Calculated values of distance to the site's neighbours, substitution energy and maximum gap near the Fermi level for bismuth-doped crystals

In the table that follows, 14 bismuth-doped crystals are listed together with their distance to the site's neighbours, substitution energy and maximum gap near the Fermi level. These values were not measured but calculated, with PBEsol in GPAW.

\begin{tabular}{lrrrrr}
\hline
crystal & crystal structure & defect & mean distance to neighbours (Å) & substitution energy (eV) & max. gap near the Fermi level (eV) \\
\hline
GeO2 & P4\_2/mnm & Bi-doped, cell of 24 atoms & 2.1253 & 4.154 & 0.2 \\
Li5TiP3 & C2/c & Bi-doped, cell of 36 atoms & 2.6860 & 3.180 & 0.7 \\
Si4SnC5 & P3m1 & Bi-doped, cell of 40 atoms & 2.2092 & 2.977 & 0.6 \\
GeSnO4 & Cmmm & Bi-doped, cell of 24 atoms & 2.1637 & 2.848 & 0.5 \\
SiSnC2 & P3m1 & Bi-doped, cell of 36 atoms & 2.2240 & 2.742 & 0.7 \\
Cd4Te3Se & P-43m & Bi-doped, cell of 32 atoms & 2.8116 & 2.084 & 0.3 \\
Al2AsP & R3m & Bi-doped, cell of 52 atoms & 2.6393 & 1.602 & 1.1 \\
TiGeO3 & – & Bi-doped, sheet, cell of 30 atoms & 2.0850 & 1.305 & 1.6 \\
SiSn3S8 & – & Bi-doped, sheet, cell of 24 atoms & 2.7035 & 1.290 & 0.8 \\
AlGa2As3 & Imm2 & Bi-doped, −1\% biaxial strain in the (001) plane, cell of 30 atoms & 2.6422 & 1.206 & 0.7 \\
Si5Sn & I-4m2 & Bi-doped, cell of 30 atoms & 2.6530 & 0.982 & 0.2 \\
Ge4SnTe4Se & Cm & Bi-doped, cell of 30 atoms & 2.9332 & 0.925 & 0.2 \\
SnSb2Te4 & – & Bi-doped, sheet, cell of 28 atoms & 3.1437 & 0.671 & 0.4 \\
Cs2SnI6 & Fm-3m & Bi-doped, cell of 36 atoms & 3.0523 & 0.340 & 1.3 \\
\hline
\end{tabular}

Crystals with a larger distance to the site's neighbours tended to have a lower substitution energy. This did not hold for Bi-doped Li5TiP3 and Bi-doped TiGeO3. The distance to the site's neighbours of Bi-doped Li5TiP3 was larger (2.6860 Å against 2.0850 Å), while its substitution energy was higher (3.180 eV against 1.305 eV). Averaged over the 3 crystals that contain oxygen, the substitution energy came to 2.769 eV, against 1.636 eV for the remaining crystals. Only neutral defects were considered, with energies defined for exchange of atoms with the pure elements.